Density of states near the Fermi level, surface energy and work function, calculated for films with (010) faces

The table gives density of states near the Fermi level, surface energy and work function for 16 films with (010) faces, calculated with PBEsol in Quantum ESPRESSO.

```json
[
  {"crystal": "NbVS4(010)", "crystal structure": "Cmmm", "film": "8.3 Å", "DOS within 0.2 eV of the Fermi level (states/eV per atom)": 0.69, "surface energy (J/m²)": 0.379, "work function (eV)": 5.471},
  {"crystal": "CoReP(010)", "crystal structure": "Pnma", "film": "5.6 Å", "DOS within 0.2 eV of the Fermi level (states/eV per atom)": 1.08, "surface energy (J/m²)": 2.679, "work function (eV)": 5.198},
  {"crystal": "Pt2Te3Se(010)", "crystal structure": "Cm", "film": "6.0 Å", "DOS within 0.2 eV of the Fermi level (states/eV per atom)": 0.44, "surface energy (J/m²)": 0.831, "work function (eV)": 5.016},
  {"crystal": "Fe4Ni(010)", "crystal structure": "Fmmm", "film": "5.9 Å", "DOS within 0.2 eV of the Fermi level (states/eV per atom)": 0.93, "surface energy (J/m²)": 2.670, "work function (eV)": 4.979},
  {"crystal": "NiPtRu2(010)", "crystal structure": "Cm", "film": "5.3 Å", "DOS within 0.2 eV of the Fermi level (states/eV per atom)": 1.54, "surface energy (J/m²)": 2.872, "work function (eV)": 4.895},
  {"crystal": "MoP2(010)", "crystal structure": "Cmc2_1", "film": "16.7 Å", "DOS within 0.2 eV of the Fermi level (states/eV per atom)": 0.24, "surface energy (J/m²)": 1.592, "work function (eV)": 4.848},
  {"crystal": "Al3CoRhRu(010)", "crystal structure": "Amm2", "film": "6.2 Å", "DOS within 0.2 eV of the Fermi level (states/eV per atom)": 0.79, "surface energy (J/m²)": 2.496, "work function (eV)": 4.839},
  {"crystal": "VCoSi(010)", "crystal structure": "Pnma", "film": "7.0 Å", "DOS within 0.2 eV of the Fermi level (states/eV per atom)": 1.26, "surface energy (J/m²)": 3.341, "work function (eV)": 4.802},
  {"crystal": "RhIr3(010)", "crystal structure": "C2/m", "film": "6.8 Å", "DOS within 0.2 eV of the Fermi level (states/eV per atom)": 1.58, "surface energy (J/m²)": 3.258, "work function (eV)": 4.787},
  {"crystal": "Cu2PdSn(010)", "crystal structure": "P2_1/m", "film": "6.6 Å", "DOS within 0.2 eV of the Fermi level (states/eV per atom)": 0.46, "surface energy (J/m²)": 1.171, "work function (eV)": 4.737},
  {"crystal": "TaWSi4(010)", "crystal structure": "Cmmm", "film": "11.9 Å", "DOS within 0.2 eV of the Fermi level (states/eV per atom)": 0.42, "surface energy (J/m²)": 2.486, "work function (eV)": 4.327},
  {"crystal": "TiSiGe(010)", "crystal structure": "Fdd2", "film": "4.3 Å", "DOS within 0.2 eV of the Fermi level (states/eV per atom)": 0.77, "surface energy (J/m²)": 1.785, "work function (eV)": 4.244},
  {"crystal": "TiMoSi2(010)", "crystal structure": "P-6m2", "film": "5.8 Å", "DOS within 0.2 eV of the Fermi level (states/eV per atom)": 1.01, "surface energy (J/m²)": 2.250, "work function (eV)": 3.786},
  {"crystal": "ZrTiSi2(010)", "crystal structure": "P2_1/m", "film": "7.4 Å", "DOS within 0.2 eV of the Fermi level (states/eV per atom)": 0.58, "surface energy (J/m²)": 2.078, "work function (eV)": 3.764},
  {"crystal": "La2AuPt(010)", "crystal structure": "Amm2", "film": "5.9 Å", "DOS within 0.2 eV of the Fermi level (states/eV per atom)": 0.76, "surface energy (J/m²)": 1.092, "work function (eV)": 3.269},
  {"crystal": "Zr2HfCN2(010)", "crystal structure": "Imm2", "film": "9.1 Å", "DOS within 0.2 eV of the Fermi level (states/eV per atom)": 0.22, "surface energy (J/m²)": 1.663, "work function (eV)": 2.560}
]
```

Density of states near the Fermi level and surface energy tend to rise together in this table. The tendency fails for NbVS4(010) and Zr2HfCN2(010): density of states near the Fermi level 0.69 states/eV per atom against 0.22 states/eV per atom, surface energy 0.379 J/m² against 1.663 J/m². The crystal with the higher density of states near the Fermi level, NbVS4(010), has the lower surface energy. At the ends of the density of states near the Fermi level range stand Zr2HfCN2(010), with 0.22 states/eV per atom, and RhIr3(010), with 1.58 states/eV per atom.